### Films with (0001) faces: surface energy and mean nearest-neighbour distance

We compute the surface energy and mean nearest-neighbour distance of 19 films with (0001) faces with PET-MAD-S 1.6, using UPET, and collect the results in the table.

```
crystal         crystal structure    film  surface energy (J/m²)  mean nearest-neighbour distance (Å)
Ga2O3(0001)                  R-3c   9.0 Å                  1.212                                 1.87
VSi2(0001)                 P6_222  16.9 Å                  2.346                                 2.46
Ru3Mo(0001)              P6_3/mmc   4.3 Å                  2.469                                 2.50
NbSi2(0001)                P6_222   6.6 Å                  2.266                                 2.55
TaSi2(0001)                P6_222  11.0 Å                  2.253                                 2.56
AlMoSi(0001)               P3_212   8.8 Å                  2.329                                 2.56
TaSiGe(0001)               P3_212   6.6 Å                  1.988                                 2.59
Rh(0001)                      hcp   4.4 Å                  2.401                                 2.60
TaGe2(0001)                P6_222   6.7 Å                  1.657                                 2.62
Te(0001)                   P3_121   9.9 Å                  0.428                                 2.78
YGa3(0001)               P6_3/mmc   9.0 Å                  0.936                                 2.80
Al(0001)                      hcp   9.4 Å                  0.933                                 2.82
LaAl3(0001)              P6_3/mmc   9.2 Å                  1.130                                 2.85
CaMg2Sb2(0001)              P-3m1   7.5 Å                  0.590                                 2.87
Ag3Au(0001)              P6_3/mmc   7.1 Å                  0.915                                 2.90
LaAu3(0001)              P6_3/mmc   4.7 Å                  0.990                                 2.95
GeSb2Te4(0001)               R-3m  12.9 Å                  0.411                                 2.98
Zr(0001)                      hcp  12.9 Å                  1.787                                 3.10
In(0001)                     R-3m   9.8 Å                  0.318                                 3.27
```

A higher surface energy tends to go with a smaller mean nearest-neighbour distance in this set. Zr(0001) and Te(0001) run against this tendency: Zr(0001) has the higher surface energy of the two (1.787 J/m² against 0.428 J/m²), yet its mean nearest-neighbour distance, 3.10 Å, is larger than that of Te(0001), 2.78 Å.